**The Fermi velocity and maximum atomic spin moment of crystals that contain silver from calculation**

Below are the Fermi velocity and maximum atomic spin moment of 6 crystals that contain silver. They were calculated, not measured. The method was LDA, and the program was CP2K. Each crystal structure was first relaxed with PBEsol. The present values were calculated afterwards. The mean atomic mass is not a result of the calculations. It follows from the formula.

| crystal | structure | mean Fermi velocity (×10⁵ m/s) | max. spin moment of an atom (μB) | mean atomic mass (u) |
|---|---|---|---|---|
| Al2CoAg | P4/mmm | 5.85 | 0.483 | 55.2 |
| CoAg | NiAs type | 3.05 | 1.721 | 83.4 |
| Co3Ag | Pmmm | 2.80 | 1.700 | 71.2 |
| FeNiAgPb | P4mm | 2.67 | 2.910 | 107.4 |
| CoCu2Ag | P3m1 | 2.27 | 0.000 | 73.5 |
| VAgTe2 | R-3m | 1.68 | 2.465 | 103.5 |

Sorted by maximum atomic spin moment, the table starts with CoCu2Ag at 0.000 μB. It ends with FeNiAgPb at 2.910 μB. In most pairs of crystals, the one with the higher mean atomic mass also has the larger maximum atomic spin moment. Compare CoCu2Ag with Al2CoAg. CoCu2Ag has the higher mean atomic mass of the two, 73.5 u against 55.2 u. Its maximum atomic spin moment is still smaller, 0.000 μB against 0.483 μB. This pair is an exception.